### Sheets that contain sulfur: electron affinity, band gap and ionisation energy

We calculated the electron affinity, band gap and ionisation energy of 10 sheets that contain sulfur with r2SCAN in VASP, and the table summarizes the results. The crystal structures had been relaxed with PBE before these calculations.

```json
[
  {"crystal": "Bi2S3", "electron affinity (eV)": 5.30, "band gap (eV)": 1.4, "ionisation energy (eV)": 6.702},
  {"crystal": "Ti2Se3S", "electron affinity (eV)": 5.70, "band gap (eV)": 0.8, "ionisation energy (eV)": 6.484},
  {"crystal": "Hf2SeS3", "electron affinity (eV)": 5.06, "band gap (eV)": 1.3, "ionisation energy (eV)": 6.344},
  {"crystal": "Al4Ga2Se3S3", "electron affinity (eV)": 3.82, "band gap (eV)": 2.4, "ionisation energy (eV)": 6.237},
  {"crystal": "Pt3Se4S2", "electron affinity (eV)": 4.48, "band gap (eV)": 1.7, "ionisation energy (eV)": 6.183},
  {"crystal": "Hf3TeSeS4", "electron affinity (eV)": 4.95, "band gap (eV)": 1.1, "ionisation energy (eV)": 6.060},
  {"crystal": "As2SeS2", "electron affinity (eV)": 3.68, "band gap (eV)": 2.3, "ionisation energy (eV)": 5.959},
  {"crystal": "NbReS4", "electron affinity (eV)": 4.60, "band gap (eV)": 1.3, "ionisation energy (eV)": 5.900},
  {"crystal": "TiSnTeSe2S", "electron affinity (eV)": 5.59, "band gap (eV)": 0.2, "ionisation energy (eV)": 5.790},
  {"crystal": "LaBiS2O", "electron affinity (eV)": 4.26, "band gap (eV)": 1.2, "ionisation energy (eV)": 5.417}
]
```

Crystals with a larger electron affinity mostly have a smaller band gap, though this is a tendency and not a strict rule. Bi2S3 and LaBiS2O go against this trend. Bi2S3 has the larger electron affinity of the two (5.30 eV against 4.26 eV), yet its band gap (1.4 eV) is larger than that of LaBiS2O (1.2 eV). Al4Ga2Se3S3 has the largest band gap in the table (2.4 eV), and TiSnTeSe2S the smallest (0.2 eV).